Crystals of space group Cm and their density and mean nearest-neighbour distance

We calculated the density and mean nearest-neighbour distance of 16 crystals of space group Cm. The method was MACE-MPA-0. The calculations ran in MACE 0.3.16. Unlike the other values, the mean atomic mass is fixed by the formula.

```
crystal,mean atomic mass (u),density (g/cm³),mean nearest-neighbour distance (Å)
Cs4Bi2AsCl3,113,3.83,3.1631
Al3InBi3As,112,5.87,2.6626
GeSnSb2Te3Se2,108,5.66,2.8101
HfW3Si5,97,10.85,2.5717
Ga4Sb3As,90,5.28,2.5905
La4Te3SO4,86,6.36,2.4747
Ta3Nb4VC2N6,67,10.25,2.1839
Al4Ru3,59,6.67,2.5125
Y2TaAsO8,47,6.21,1.9560
LuAl2GaO6,39,5.85,1.8624
ScAlInN3,38,4.67,2.0154
Si8GeSn2C5,37,3.91,2.0133
MgCuO2,30,4.14,1.9700
Sc2TiSiO7,25,3.31,1.7916
YScC3N6,23,3.14,1.4136
LiCNO,12,1.70,1.4515
```

As a rule, a larger mean nearest-neighbour distance goes with a higher mean atomic mass in this table. The tendency does not hold for ScAlInN3 and Y2TaAsO8. The mean nearest-neighbour distance of ScAlInN3 is 2.0154 Å, that of Y2TaAsO8 is 1.9560 Å. The mean atomic mass of ScAlInN3 is 38 u, that of Y2TaAsO8 is 47 u, so it is lower for ScAlInN3.